## Maximum gap near the Fermi level and change in volume per atom for point defects in crystals that contain carbon

This table holds calculated maximum gap near the Fermi level and change in volume per atom for 11 point defects in crystals that contain carbon. The method is PBEsol, and the program is the unnamed code.

| crystal | crystal structure | defect | max. gap near the Fermi level (eV) | change in volume (%) |
|---|---|---|---|---|
| RbCOF3 | P2_1/c | K-doped, cell of 48 atoms | 6.35 | −1.28 |
| CaZnC2O6 | R-3 | Al-doped, cell of 40 atoms | 3.77 | 1.26 |
| K2CO3 | C2/c | 25% B | 3.73 | 1.11 |
| KSrCO3F | P-6m2 | N-doped, cell of 42 atoms | 2.93 | 0.58 |
| Al4CO4 | Cmc2_1 | 6.25% Pb | 1.79 | 2.40 |
| CsAgC2 | P4_2/mmc | As-doped, cell of 32 atoms | 1.73 | −0.59 |
| AgCSN | C2/c | Sb-doped, cell of 32 atoms | 1.73 | 2.68 |
| ZrSiC2 | R3m | Ga-doped, cell of 28 atoms | 1.11 | 1.19 |
| GeC | P3m1 | N-doped, cell of 40 atoms | 1.05 | 0.00 |
| Si3SnC4 | P3m1 | Sb-doped, −1.5% biaxial strain in the (0001) plane, cell of 32 atoms | 0.76 | 0.25 |
| SiC | R3m | 14.3% Sn | 0.59 | 7.24 |

Change in volume per atom and maximum gap near the Fermi level are not clearly related in these data. Mean maximum gap near the Fermi level: 3.71 eV for the 5 crystals that contain oxygen, 1.16 eV for the rest. Of all entries, K-doped RbCOF3 has the largest maximum gap near the Fermi level (6.35 eV) and SiC with 14.3% Sn the smallest (0.59 eV).